The table lists the distance to the site's neighbours and change in volume per atom of 7 silicon-doped crystals that contain oxygen. We calculate all values with r2SCAN+D3(BJ) in the unnamed code.

| crystal | crystal structure | defect | mean distance to neighbours (Å) | change in volume (%) |
|---|---|---|---|---|
| Ca3SnO | Pm-3m | Si-doped, cell of 40 atoms | 3.342 | −0.92 |
| AlInO3 | P6_3/mmc | Si-doped, cell of 30 atoms | 1.760 | 0.72 |
| In2O3 | R-3c | Si-doped, cell of 30 atoms | 2.135 | 8.24 |
| La3SbO3 | C2/m | Si-doped, cell of 28 atoms | 3.775 | −0.49 |
| Ta2O5 | Cmmm | Si-doped, cell of 28 atoms | 1.708 | 2.73 |
| Bi2S2O | Cmme | Si-doped, cell of 30 atoms | 2.830 | 0.20 |
| Bi2O3 | P31c | Si-doped, cell of 40 atoms | 1.577 | 1.66 |

With 3.775 Å, Si-doped La3SbO3 reaches the largest distance to the site's neighbours of the set. Si-doped Bi2O3 marks the other end with 1.577 Å. A larger change in volume per atom mostly goes with a smaller distance to the site's neighbours in this set. The trend does not hold for Si-doped In2O3 and Si-doped Bi2O3. Although the change in volume per atom of Si-doped In2O3 is larger (8.24 % against 1.66 %), its distance to the site's neighbours is larger (2.135 Å against 1.577 Å).